For 13 crystals of three elements, the mean nearest-neighbour distance and formation energy listed in the table are results of calculations carried out with the unnamed plane-wave code at the PBEsol level.

```
crystal             mean nearest-neighbour distance (Å)  formation energy (eV/atom)
Mo6BC3 (Amm2)                                     2.257                      0.0499
Pt5Si3Ge2 (P4/mmm)                                2.600                     −0.2676
ZrHfS4 (P4/mmm)                                   2.667                     −1.3279
ZnPbO2 (P2_1/m)                                   2.027                     −1.1514
TiGa2Ag (P3m1)                                    2.794                     −0.0497
GeBi2Te4 (I-4m2)                                  3.002                     −0.0504
Al2CoW (P4/mmm)                                   2.506                     −0.2526
Sn4C3O (R-3m)                                     2.351                      0.6502
ZnNiCu2 (P4/mmm)                                  2.502                     −0.1335
MgPd4O8 (R-3m)                                    2.033                     −0.7020
Mg2ZnSi2 (P2/c)                                   2.540                      0.0701
LuAgTe2 (I4/mcm)                                  3.116                     −0.5452
Ti4BN3 (Pm-3m)                                    2.130                     −1.6028
```

Ti4BN3 has the lowest formation energy in the table, −1.6028 eV/atom, whereas that of Sn4C3O, 0.6502 eV/atom, is the highest. Within this table, the formation energy and the mean nearest-neighbour distance show no clear relation to each other.